Table of band gaps for crystals with the wurtzite structure

For 7 crystals with the wurtzite structure, the table gives the band gaps as we calculate them with PBEsol, using Elk 10.4.9. We relax the crystal structures with LDA before these calculations. The column of mean atomic masses needs no calculation, since the formula fixes it.

| crystal | mean atomic mass (u) | band gap (eV) |
|---|---|---|
| BiSb | 165.4 | 0.000 |
| AlSb | 74.4 | 1.007 |
| InN | 64.4 | 0.000 |
| AlAs | 51.0 | 1.629 |
| GaP | 50.3 | 1.361 |
| GaN | 41.9 | 2.057 |
| AlN | 20.5 | 4.378 |

The series AlN 4.378 eV, GaN 2.057 eV, InN 0.000 eV replaces one element by the next one down the group, and each step lowers the band gap. Crystals with a higher mean atomic mass mostly have a smaller band gap. The tendency does not hold for AlSb and InN. Although AlSb has the higher mean atomic mass of the two, 74.4 u against 64.4 u, its band gap of 1.007 eV is larger than the 0.000 eV of InN. Averaged over the 3 crystals that contain aluminium, the band gap is 2.338 eV, against 0.855 eV for the remaining crystals.